Crystals that contain platinum: density and mean nearest-neighbour distance

Values: density and mean nearest-neighbour distance of 13 crystals that contain platinum, obtained from PET-OMAD-S calculations run in UPET. Unlike the other columns, the mean atomic mass is fixed by the formula.

| crystal | structure | density (g/cm³) | mean nearest-neighbour distance (Å) | mean atomic mass (u) |
|---|---|---|---|---|
| HgPt3 | Cu3Au type | 20.4 | 2.8282 | 196.5 |
| CdPt3 | Cu3Au type | 18.4 | 2.8122 | 174.4 |
| Pt2Bi | P4/nmm | 17.3 | 2.7871 | 199.7 |
| Pt8SiGe3 | P4/mmm | 15.5 | 2.4860 | 150.6 |
| NbPt | R-3m | 14.9 | 2.8236 | 144.0 |
| Cu2Pt | Immm | 14.1 | 2.5778 | 107.4 |
| TiPt | CsCl type | 13.1 | 2.7172 | 121.5 |
| PdPt3Si2Ge2 | Pm | 12.0 | 2.4387 | 111.6 |
| Co3PdPt2O6 | C2/m | 10.6 | 1.9076 | 64.1 |
| Co2Pt2Si3Ge | Pm | 10.3 | 2.3204 | 83.1 |
| PtTe | P4_2/mmc | 10.2 | 2.6059 | 161.3 |
| BaPtAs | P2_13 | 8.9 | 2.7303 | 135.8 |
| Al3CuPtRh | Pmmm | 7.7 | 2.4578 | 73.7 |

Of all entries, HgPt3 has the largest mean nearest-neighbour distance, at 2.8282 Å, while Co3PdPt2O6 has the smallest, at 1.9076 Å. In most pairs of crystals, the one with the larger mean nearest-neighbour distance also has the higher mean atomic mass. Compare TiPt and Pt8SiGe3: the mean nearest-neighbour distance is 2.7172 Å against 2.4860 Å, so larger for TiPt, but the mean atomic mass of TiPt, 121.5 u, is lower than the 150.6 u of Pt8SiGe3. NbPt and Pt2Bi likewise run against the trend, since the mean nearest-neighbour distance of NbPt is larger, 2.8236 Å compared with 2.7871 Å, while its mean atomic mass is lower, 144.0 u compared with 199.7 u. Pt8SiGe3 and Al3CuPtRh almost match in mean nearest-neighbour distance (2.4860 Å against 2.4578 Å). Their mean atomic masses, 150.6 u and 73.7 u, do not.